# Crystals of space group Cm: effective electron mass, effective hole mass and band gap

Listed below are 9 crystals of space group Cm together with their effective electron mass, effective hole mass and band gap, as obtained from calculations with PBEsol in Quantum ESPRESSO 7.5.

| crystal | electron mass (mₑ) | hole mass (mₑ) | band gap (eV) |
|---|---|---|---|
| Cd6Te5Se | 0.05 | 0.13 | 0.498 |
| Al2In3As4P | 0.05 | 0.11 | 0.525 |
| AlGaIn4P6 | 0.09 | 0.17 | 0.955 |
| Al4Ga2As5P | 0.19 | 0.24 | 1.034 |
| Sc5GaIn2N8 | 0.42 | 0.77 | 1.049 |
| AlGa5In2N8 | 0.14 | 0.43 | 1.145 |
| Al4In2As5P | 0.10 | 0.22 | 1.155 |
| Hf2Si3GeN8 | 0.36 | 0.93 | 1.877 |
| Y2SiGeO7 | 0.48 | 2.87 | 4.483 |

Crystals with a larger band gap tend to have a larger effective hole mass as well, although the relation is not strict. The trend does not hold for all pairs. The band gap of Al4In2As5P is larger than that of Sc5GaIn2N8 (1.155 eV against 1.049 eV), but its effective hole mass is smaller (0.22 mₑ against 0.77 mₑ). Among the entries, Y2SiGeO7 has the largest band gap, at 4.483 eV, and Cd6Te5Se has the smallest band gap, at 0.498 eV.